# Crystals of space group I4_1md, calculated mean nearest-neighbour distance, density, c-axis Drude plasma energy and c-axis product of resistivity and mean free path

Calculated mean nearest-neighbour distance, density, c-axis Drude plasma energy and c-axis product of resistivity and mean free path for 9 crystals of space group I4_1md. Method PBEsol, program unnamed.

```
crystal,mean nearest-neighbour distance (Å),density (g/cm³),c-axis Drude plasma energy (eV),c-axis product of resistivity and mean free path (×10⁻¹⁶ Ω m²)
TiMoSi,2.4322,6.026,2.2,26.8
LiAlGe,2.6218,2.900,3.4,25.5
ZrMoC,2.0830,7.644,2.2,23.9
BaAlGe,2.8333,4.847,2.8,23.7
TiWN,2.0672,11.598,3.1,14.4
TiSiN,1.9469,4.516,3.3,14.2
VMoN,2.0059,8.138,3.7,12.8
WMoC,2.0643,13.316,4.6,11.7
WMoN,2.0849,13.755,5.0,9.2
```

Where the density is higher, the c-axis product of resistivity and mean free path is mostly smaller. ZrMoC and TiSiN go against the trend. Density: 7.644 g/cm³ and 4.516 g/cm³. C-axis product of resistivity and mean free path: 23.9 ×10⁻¹⁶ Ω m² and 14.2 ×10⁻¹⁶ Ω m², so the c-axis product of resistivity and mean free path of ZrMoC is larger. Range of density: from 2.900 g/cm³ for LiAlGe to 13.755 g/cm³ for WMoN.